### Volume per atom, band gap and effective hole mass, calculated for crystals that contain magnesium

This brief covers 8 crystals that contain magnesium. Their volume per atom, band gap and effective hole mass were calculated with rev-vdW-DF2, run in CP2K 2026.2.

\begin{tabular}{lrrrr}
\hline
crystal & structure & volume per atom (Å³) & band gap (eV) & hole mass (mₑ) \\
\hline
BaMg2Sb2 & P-3m1 & 33.27 & 0.978 & 0.2 \\
SrMg2Sb2 & P-3m1 & 30.97 & 1.021 & 0.2 \\
Sr3MgSe4 & Pm-3m & 29.13 & 0.442 & 0.3 \\
CaMg2Sb2 & P-3m1 & 29.05 & 0.905 & 0.2 \\
Mg3ZnSe4 & P-43m & 26.26 & 1.898 & 0.4 \\
MgSc2Se4 & spinel & 25.20 & 1.011 & 0.4 \\
MgZn3Se4 & P-43m & 24.40 & 1.278 & 0.3 \\
MgF2 & fluorite & 10.22 & 6.231 & 2.0 \\
\hline
\end{tabular}

Values of volume per atom range from 10.22 Å³ for MgF2 to 33.27 Å³ for BaMg2Sb2. On the whole, the effective hole mass falls as the volume per atom rises. Compare Mg3ZnSe4 with MgZn3Se4: the volume per atom is 26.26 Å³ against 24.40 Å³, so larger for Mg3ZnSe4, while the effective hole mass of Mg3ZnSe4 is larger, 0.4 mₑ against 0.3 mₑ. Splitting the table, the 3 crystals that contain antimony give a mean volume per atom of 31.10 Å³, and the rest give 23.04 Å³.